A table of density, volume per atom and maximum atomic spin moment for crystals of space group I4/mmm

The 6 crystals of space group I4/mmm in the table were treated with PBEsol in SIESTA, and their density, volume per atom and maximum atomic spin moment are given as calculated.

| crystal | density (g/cm³) | volume per atom (Å³) | max. spin moment of an atom (μB) |
|---|---|---|---|
| CuF | 5.9 | 11.5 | 0.0 |
| Ti3Co4 | 7.2 | 12.6 | 1.2 |
| Sr3V2Br2O5 | 5.1 | 16.4 | 1.7 |
| Sr2CrO4 | 5.4 | 12.7 | 1.8 |
| CsMn2P2 | 5.0 | 20.3 | 1.9 |
| Sr3Cr2Br2O5 | 5.2 | 16.3 | 2.6 |

Ordered by volume per atom, the crystals fall roughly into the reverse order of density. Compared with CuF, Ti3Co4 has a larger volume per atom (12.6 Å³ against 11.5 Å³) but a higher density (7.2 g/cm³ against 5.9 g/cm³), contrary to the trend. Ti3Co4 has the larger volume per atom, yet its density exceeds that of CuF. The cause is the mean atomic mass, 54.2 u against 41.3 u, which enters the density as the numerator over the volume per atom. The volume per atom is 12.6 Å³ for Ti3Co4 and 12.7 Å³ for Sr2CrO4, nearly equal, whereas the density is clearly different at 7.2 g/cm³ and 5.4 g/cm³ respectively. The lowest density, 5.0 g/cm³, belongs to CsMn2P2, and the highest, 7.2 g/cm³, to Ti3Co4.